The table below lists the densities of states near the Fermi level of 10 crystals that contain boron, calculated with revPBE in Quantum ESPRESSO 7.5. Each crystal structure was first relaxed with PBE, and the calculations were then performed on the relaxed structures. Unlike the other columns, the mean atomic mass was not calculated. It is fixed by the formula of each crystal.

```json
[
  {"crystal": "Hf4W2BN (P-3m1)", "DOS within 0.2 eV of the Fermi level (states/eV per atom)": 1.0, "mean atomic mass (u)": 138},
  {"crystal": "Ta6Si2B (P-62m)", "DOS within 0.2 eV of the Fermi level (states/eV per atom)": 1.0, "mean atomic mass (u)": 128},
  {"crystal": "Hf4Mo2BN (P-3m1)", "DOS within 0.2 eV of the Fermi level (states/eV per atom)": 0.9, "mean atomic mass (u)": 116},
  {"crystal": "Ti6Si2B (P-62m)", "DOS within 0.2 eV of the Fermi level (states/eV per atom)": 0.7, "mean atomic mass (u)": 39},
  {"crystal": "Ti3AlB (Pm-3m)", "DOS within 0.2 eV of the Fermi level (states/eV per atom)": 0.6, "mean atomic mass (u)": 36},
  {"crystal": "FeCoMo4B4 (P4/m)", "DOS within 0.2 eV of the Fermi level (states/eV per atom)": 0.6, "mean atomic mass (u)": 54},
  {"crystal": "Ni6Si2B (P-62m)", "DOS within 0.2 eV of the Fermi level (states/eV per atom)": 0.4, "mean atomic mass (u)": 47},
  {"crystal": "AlFe2B2 (Cmmm)", "DOS within 0.2 eV of the Fermi level (states/eV per atom)": 0.4, "mean atomic mass (u)": 32},
  {"crystal": "VBC2 (R3m)", "DOS within 0.2 eV of the Fermi level (states/eV per atom)": 0.1, "mean atomic mass (u)": 21},
  {"crystal": "NbBC2 (R3m)", "DOS within 0.2 eV of the Fermi level (states/eV per atom)": 0.1, "mean atomic mass (u)": 32}
]
```

As the density of states near the Fermi level becomes higher, the mean atomic mass mostly becomes higher too, with some exceptions. Compare Ti3AlB with Ni6Si2B: Ti3AlB has the higher density of states near the Fermi level (0.6 states/eV per atom against 0.4 states/eV per atom) but the lower mean atomic mass (36 u against 47 u).